Crystals of space group Cmmm and their mean nearest-neighbour distance and minimum direct gap

We consider here 9 crystals of space group Cmmm, whose mean nearest-neighbour distance and minimum direct gap were computed with rev-vdW-DF2 in VASP and are listed in the table that follows.

```
crystal,mean nearest-neighbour distance (Å),minimum direct gap (eV)
H,0.750,8.68
BeCdH2F2,1.587,3.31
NbBO4,1.606,1.15
SiCO4,1.635,2.10
VBO4,1.733,0.17
TiCl2F2,2.064,1.23
AuBiF4,2.299,0.40
AuBiCl4,2.684,0.86
SeSI4,2.774,0.74
```

The minimum direct gap and the mean nearest-neighbour distance broadly move in opposite directions: where the one is larger, the other is usually smaller. The tendency does not hold for AuBiCl4 and VBO4. Although the minimum direct gap of AuBiCl4 is larger (0.86 eV as against 0.17 eV), its mean nearest-neighbour distance of 2.684 Å is larger than the 1.733 Å of VBO4.